# Shear modulus, Poisson's ratio and longitudinal speed of sound of crystals that contain zirconium

Each row gives shear modulus, Poisson's ratio and longitudinal speed of sound for one of 8 crystals that contain zirconium. The numbers were calculated with RPBE, using SIESTA.

```
crystal                    shear modulus (GPa)  Poisson's ratio  longitudinal speed of sound (km/s)
SrZrO3 (cubic perovskite)                87.69            0.245                                7.17
ZrGeO3 (cubic perovskite)                70.44            0.305                                7.16
ZrO2 (I4_1/amd)                          38.17            0.389                                6.77
ZrSnO3 (cubic perovskite)                71.77            0.290                                6.48
Zr4Co4Sb3As (P-43m)                      76.35            0.261                                5.56
ZrW2Mo (P2/m)                            75.91            0.342                                4.90
ZrW (Cmmm)                               48.25            0.369                                4.40
ZrTa (Cmmm)                              32.43            0.387                                4.01
```

A higher shear modulus mostly goes with a lower Poisson's ratio here. ZrO2 and ZrTa go against this tendency. ZrO2 has the higher shear modulus (38.17 GPa against 32.43 GPa), but its Poisson's ratio is higher (0.389 against 0.387). The highest Poisson's ratio in the table belongs to ZrO2, at 0.389. The lowest belongs to SrZrO3, at 0.245. Zr4Co4Sb3As has a shear modulus of 76.35 GPa and ZrW2Mo one of 75.91 GPa. Their Poisson's ratio values, 0.261 and 0.342, lie well apart.